For 13 point defects in crystals that contain silicon, the table gives the distance to the site's neighbours, density of states near the Fermi level and change in volume per atom as calculated with PBE. The calculations were run in VASP.

```json
[
  {"crystal": "TiTaSi4", "crystal structure": "F222", "defect": "Mo-doped, cell of 36 atoms", "mean distance to neighbours (Å)": 2.857, "DOS within 0.4 eV of the Fermi level (states/eV per atom)": 0.324, "change in volume (%)": -0.3},
  {"crystal": "ZrNbSi2", "crystal structure": "Pmc2_1", "defect": "25% Sc", "mean distance to neighbours (Å)": 2.719, "DOS within 0.4 eV of the Fermi level (states/eV per atom)": 0.452, "change in volume (%)": -0.2},
  {"crystal": "Ni3Pd3Si2Ge", "crystal structure": "P-6", "defect": "Bi-doped, cell of 27 atoms", "mean distance to neighbours (Å)": 2.698, "DOS within 0.4 eV of the Fermi level (states/eV per atom)": 0.269, "change in volume (%)": 4.4},
  {"crystal": "Ni3PtSi4", "crystal structure": "R3", "defect": "25% Al", "mean distance to neighbours (Å)": 2.665, "DOS within 0.4 eV of the Fermi level (states/eV per atom)": 0.311, "change in volume (%)": 0.4},
  {"crystal": "MoSi2", "crystal structure": "I4/mmm", "defect": "As-doped, cell of 27 atoms", "mean distance to neighbours (Å)": 2.662, "DOS within 0.4 eV of the Fermi level (states/eV per atom)": 0.168, "change in volume (%)": 1.0},
  {"crystal": "Ti3IrSi4", "crystal structure": "Pm", "defect": "6.25% Ga", "mean distance to neighbours (Å)": 2.639, "DOS within 0.4 eV of the Fermi level (states/eV per atom)": 0.574, "change in volume (%)": 0.5},
  {"crystal": "CoNiSi4", "crystal structure": "R-3m", "defect": "As-doped, cell of 24 atoms", "mean distance to neighbours (Å)": 2.589, "DOS within 0.4 eV of the Fermi level (states/eV per atom)": 0.228, "change in volume (%)": 1.8},
  {"crystal": "Ir2Si3", "crystal structure": "P-3m1", "defect": "Al-doped, cell of 30 atoms", "mean distance to neighbours (Å)": 2.567, "DOS within 0.4 eV of the Fermi level (states/eV per atom)": 0.206, "change in volume (%)": 0.2},
  {"crystal": "LaPt2Si2", "crystal structure": "P4/nmm", "defect": "12.5% Pd", "mean distance to neighbours (Å)": 2.539, "DOS within 0.4 eV of the Fermi level (states/eV per atom)": 0.491, "change in volume (%)": 0.0},
  {"crystal": "Ni3PtSi8", "crystal structure": "P4/mmm", "defect": "Cu-doped, cell of 24 atoms", "mean distance to neighbours (Å)": 2.428, "DOS within 0.4 eV of the Fermi level (states/eV per atom)": 0.326, "change in volume (%)": 1.7},
  {"crystal": "Si5Ge3Sn2", "crystal structure": "R3m", "defect": "20% Mn", "mean distance to neighbours (Å)": 2.365, "DOS within 0.4 eV of the Fermi level (states/eV per atom)": 0.351, "change in volume (%)": -12.6},
  {"crystal": "CoNi3Si8", "crystal structure": "Pm-3m", "defect": "Mn-doped, cell of 24 atoms", "mean distance to neighbours (Å)": 2.317, "DOS within 0.4 eV of the Fermi level (states/eV per atom)": 0.266, "change in volume (%)": -0.2},
  {"crystal": "ScNi2Si2", "crystal structure": "I4/mmm", "defect": "10% Co", "mean distance to neighbours (Å)": 2.259, "DOS within 0.4 eV of the Fermi level (states/eV per atom)": 0.660, "change in volume (%)": -0.2}
]
```

Looking at the distance to the site's neighbours column, Mo-doped TiTaSi4 comes out on top with 2.857 Å and ScNi2Si2 with 10% Co at the bottom with 2.259 Å. Knowing the density of states near the Fermi level of a crystal in this set says little about its distance to the site's neighbours.